**Films that contain silicon: calculated surface energy and mean nearest-neighbour distance**

Using the chgnet package at the CHGNet 0.3.0 level, we calculated the surface energy and mean nearest-neighbour distance of 10 films that contain silicon. The results are tabulated below.

| crystal | crystal structure | film | surface energy (J/m²) | mean nearest-neighbour distance (Å) |
|---|---|---|---|---|
| W2MoSi6(100) | C2/m | 7.8 Å | 0.6 | 2.549 |
| WMo3Si8(010) | Immm | 3.9 Å | 0.9 | 2.508 |
| SnSiO4(010) | Cmmm | 9.6 Å | 1.0 | 1.852 |
| Co2PdSi6(10-10) | P-3m1 | 9.8 Å | 1.1 | 2.291 |
| NbReSi(10-10) | P-62m | 11.8 Å | 1.3 | 2.535 |
| NiSi(010) | Pnma | 10.2 Å | 1.3 | 2.271 |
| ZrCuSi2(100) | P4/nmm | 5.5 Å | 1.4 | 2.466 |
| Si2N2O(110) | Cmc2_1 | 9.4 Å | 1.6 | 1.669 |
| Si2GeN4(010) | P2_1/m | 5.9 Å | 1.8 | 1.704 |
| SiO2(001) | P4_12_12 | 12.4 Å | 1.9 | 1.603 |

- W2MoSi6(100) tops the table for mean nearest-neighbour distance with 2.549 Å, while SiO2(001) comes last with 1.603 Å.
- Sorting the table by mean nearest-neighbour distance shows the surface energy generally decreasing, with some exceptions.
- ZrCuSi2(100) and SnSiO4(010) go against this tendency. ZrCuSi2(100) has the larger mean nearest-neighbour distance (2.466 Å against 1.852 Å), yet its surface energy is higher (1.4 J/m² against 1.0 J/m²).
- A near-identical mean nearest-neighbour distance, 2.549 Å for W2MoSi6(100) and 2.535 Å for NbReSi(10-10), does not bring a similar surface energy. The values are 0.6 J/m² and 1.3 J/m².